### Computed ionisation energy and minimum direct gap of selected films with (110) faces

Below are the ionisation energy and minimum direct gap of 13 films with (110) faces. The values are results of r2SCAN+rVV10 calculations carried out with VASP. The calculations used crystal structures relaxed with PBEsol.

\begin{tabular}{lrrrr}
\hline
crystal & crystal structure & film & ionisation energy (eV) & minimum direct gap (eV) \\
\hline
SnPbTe2(110) & – & 10 Å, Sn at the surface & 4.06 & 0.29 \\
Sn4PbSe5(110) & I4/mmm & 12.0 Å & 4.12 & 0.61 \\
GaBi(110) & zinc blende & 9.0 Å & 4.19 & 0.37 \\
In5Sb2P3(110) & – & 10 Å, Sb at the surface & 4.45 & 0.75 \\
PbS(110) & rock salt & 12.5 Å & 4.63 & 1.31 \\
Ga5Sb2As3(110) & – & 10 Å, Sb at the surface & 4.66 & 1.01 \\
ReMoTe2S2(110) & Imm2 & 10.0 Å & 4.77 & 0.38 \\
In2SbAs(110) & – & 9 Å, As at the surface & 4.94 & 0.89 \\
Hg2TeSe(110) & Pmc2\_1 & 3.9 Å & 5.29 & 1.13 \\
Cd2SeS(110) & P4/mmm & 11.1 Å & 5.36 & 1.29 \\
InTe(110) & C2/m & 8.3 Å & 5.39 & 1.07 \\
ScPO4(110) & I4\_1/amd & 4.7 Å & 8.22 & 4.75 \\
HfSiO4(110) & I4\_1/amd & 11.6 Å & 8.29 & 5.12 \\
\hline
\end{tabular}

- The ionisation energy and the minimum direct gap tend to increase together: crystals with a higher ionisation energy mostly have a larger minimum direct gap.
- In2SbAs(110) has a higher ionisation energy than PbS(110) (4.94 eV against 4.63 eV), but its minimum direct gap is smaller (0.89 eV against 1.31 eV).
- ReMoTe2S2(110) and In5Sb2P3(110) also deviate from the trend: ReMoTe2S2(110) has the higher ionisation energy (4.77 eV against 4.45 eV), but its minimum direct gap is smaller (0.38 eV against 0.75 eV).
- The minimum direct gap is largest for HfSiO4(110) (5.12 eV) and smallest for SnPbTe2(110) (0.29 eV).